Maximum gap near the Fermi level and defect formation energy for a set of point defects in crystals that contain silicon

The table lists the maximum gap near the Fermi level and defect formation energy of 8 point defects in crystals that contain silicon. All values were calculated with PBE in CP2K 2026.2.

```
crystal	crystal structure	defect	max. gap near the Fermi level (eV)	defect formation energy (eV)
Si2GeO6	C2	O vacancy (site 2 of 3), cell of 35 atoms	4.10	5.227
Si3GeO8	P2/m	O vacancy (site 4 of 4), cell of 47 atoms	2.53	6.248
SnSiO4	P2_1	Sn-on-Si antisite, cell of 24 atoms	2.37	4.830
Si5SnC6	P31m	C vacancy (site 2 of 3), cell of 35 atoms	1.03	3.531
HfPtSi	half-Heusler	Pt vacancy, cell of 23 atoms	0.69	3.153
SiGeSn2O8	Immm	Si-on-Sn antisite, cell of 24 atoms	0.60	-2.321
Si5PbC6	P3m1	Pb-on-Si antisite (site 5 of 5), cell of 36 atoms	0.32	4.182
Si3SnC4	R3m	O interstitial, cell of 33 atoms	0.23	0.400
```

Sorting by maximum gap near the Fermi level roughly sorts by defect formation energy in the same direction. The match is not exact. The Pt vacancy in HfPtSi has a larger maximum gap near the Fermi level than the Pb-on-Si antisite in Si5PbC6, at 0.69 eV against 0.32 eV. Yet its defect formation energy is lower, at 3.153 eV against 4.182 eV.

The O vacancy in Si3GeO8 has the highest defect formation energy in the table, at 6.248 eV. The Si-on-Sn antisite in SiGeSn2O8 has the lowest, at -2.321 eV. The 4 crystals that contain tin have a mean defect formation energy of 1.610 eV. The others have a mean of 4.703 eV.